# A look at ionisation energy and electron affinity in films that contain carbon

Each of the 9 films that contain carbon in this table comes with its ionisation energy and electron affinity, as calculated with r2SCAN in VASP 6.6.1. These calculations start from structures that had already been relaxed with another method, PBE.

```
crystal         crystal structure             film  ionisation energy (eV)  electron affinity (eV)
SiCO4(110)                 C222_1           13.5 Å                     9.1                    5.43
Si4GeC3(010)                   Cm            6.4 Å                     5.1                    4.25
SiC3(11-20)                   R3m            8.5 Å                     5.0                    4.97
SnGeSiC(11-20)               P3m1            7.5 Å                     4.7                    4.40
SnC(110)              zinc blende  9.0 Å, H-capped                     4.7                    2.73
Al2CS(11-20)                  R3m            5.2 Å                     4.5                    4.24
Ge3C(11-20)                   R3m            7.3 Å                     4.4                    4.29
HfSiC2(11-20)                 R3m            9.9 Å                     3.8                    2.80
Y3C2I(11-20)                P-3m1            3.7 Å                     2.0                    1.84
```

No crystal in the table exceeds the electron affinity of SiCO4(110), at 5.43 eV, and none falls below that of Y3C2I(11-20), at 1.84 eV. There is a clear tendency here for a larger electron affinity to come with a higher ionisation energy.

Compare Ge3C(11-20) with SnC(110). Ge3C(11-20) has a larger electron affinity, 4.29 eV against 2.73 eV, and still its ionisation energy, at 4.4 eV, is lower than that of SnC(110), at 4.7 eV. The 5 crystals that contain silicon have a mean electron affinity of 4.37 eV, compared with 3.27 eV for the rest.